This table covers 13 crystals that contain indium. Their volume per atom and formation energy were obtained from calculations with PBE in SIESTA 5.4.2.

| crystal | structure | volume per atom (Å³) | formation energy (eV/atom) |
|---|---|---|---|
| Ga4In4Sb3As3P2 | C2 | 28.5 | -0.202 |
| InCuAu2Bi | P3m1 | 22.0 | 0.044 |
| AlGaIn4N6 | Cm | 14.5 | -0.324 |
| AlGaInSb3 | Cm | 32.4 | -0.154 |
| InPd4 | P-6m2 | 16.8 | -0.061 |
| Ga4In4As5N3 | P3m1 | 22.1 | -0.041 |
| InCuAu2Sn | P3m1 | 20.8 | -0.030 |
| MgInTe2I | P2/m | 34.2 | -0.526 |
| InH2F | P4/mmm | 15.9 | -0.668 |
| InB3P4 | R3m | 15.4 | -0.164 |
| In4Ag | Ccce | 26.4 | 0.022 |
| InCuSn | I4mm | 21.8 | 0.140 |
| In5Sb4P | R3m | 34.9 | -0.124 |

- Among the crystals listed, In5Sb4P has the largest volume per atom, at 34.9 Å³, and AlGaIn4N6 the smallest volume per atom, at 14.5 Å³.
- The table shows no clear relation between the formation energy and the volume per atom.
- A mean volume per atom of 31.9 Å³ applies to the 3 crystals that contain antimony, while the rest average 21.0 Å³.

As is usual for PBE, the volumes come out slightly too large and the densities correspondingly slightly too small.